**Films that contain titanium: density of states near the Fermi level and work function**

The table below lists the density of states near the Fermi level and work function of 11 films that contain titanium, all calculated with PBEsol in SIESTA 5.4.2. The crystal structures were relaxed with LDA beforehand.

\begin{tabular}{lrrrr}
\hline
crystal & crystal structure & film & DOS within 0.2 eV of the Fermi level (states/eV per atom) & work function (eV) \\
\hline
TiMo(010) & Cmmm & 18.4 Å & 1.097 & 4.356 \\
Ti2CoCu(010) & P2\_1/m & 7.5 Å & 1.018 & 3.155 \\
Ti3AgS3(0001) & P6\_3/mmc & 4.5 Å & 0.816 & 3.748 \\
HfTiGe2(010) & Amm2 & 7.5 Å & 0.720 & 3.679 \\
TiMoSi4(110) & F222 & 4.0 Å & 0.586 & 4.162 \\
Ti2CN(11-20) & R-3m & 6.0 Å & 0.539 & 3.392 \\
TiSi(100) & Pnma & 12.8 Å & 0.502 & 2.659 \\
TiNbO4(100) & Cmmm & 6.6 Å & 0.441 & 4.577 \\
HfTiN2(110) & P4/mmm & 8.7 Å & 0.426 & 2.166 \\
ZrTiSi4(010) & Pmmn & 3.6 Å & 0.425 & 4.035 \\
TiVO4(100) & Cmmm & 9.6 Å & 0.335 & 5.741 \\
\hline
\end{tabular}

Within this table, knowing the density of states near the Fermi level doesn't help much in guessing the work function. TiVO4(100) has the largest work function in the table at 5.741 eV, and HfTiN2(110) the smallest at 2.166 eV. Look at HfTiN2(110) and ZrTiSi4(010): density of states near the Fermi level of 0.426 states/eV per atom and 0.425 states/eV per atom, nearly equal, work function of 2.166 eV and 4.035 eV, clearly not.